**Calculated surface energy and mean nearest-neighbour distance of films with (110) faces**

The following table gives surface energy and mean nearest-neighbour distance for each of 11 films with (110) faces, as calculated at the PBEsol level in the unnamed code.

```
crystal,crystal structure,film,surface energy (J/m²),mean nearest-neighbour distance (Å)
MnFe3(110),P4/mmm,7.8 Å,3.051,2.383
Ta2CN(110),Cmc2_1,12.4 Å,3.083,2.162
MgF2(110),rutile,9.8 Å,0.679,1.952
TiAlCoRu(110),F-43m,4.2 Å,2.570,2.387
TiSi(110),Pnma,9.5 Å,2.088,2.438
PtSi(110),Pnma,9.1 Å,1.676,2.368
Nb8Sn(110),I4/mmm,13.9 Å,2.723,2.777
Al5Co2NiIr2(110),P2/m,10.6 Å,2.787,2.433
BaB6(110),Pm-3m,6.0 Å,2.755,1.867
Fe(110),bcc,11.8 Å,2.942,2.403
RuO2(110),rutile,6.3 Å,1.346,1.906
```

Among these crystals, Ta2CN(110) has the highest surface energy (3.083 J/m²), while MgF2(110) has the lowest (0.679 J/m²). Comparing the mean nearest-neighbour distance with the surface energy across the table reveals no consistent pattern. PtSi(110) and Fe(110) have nearly the same mean nearest-neighbour distance (2.368 Å and 2.403 Å), but their surface energy differs clearly: 1.676 J/m² against 2.942 J/m².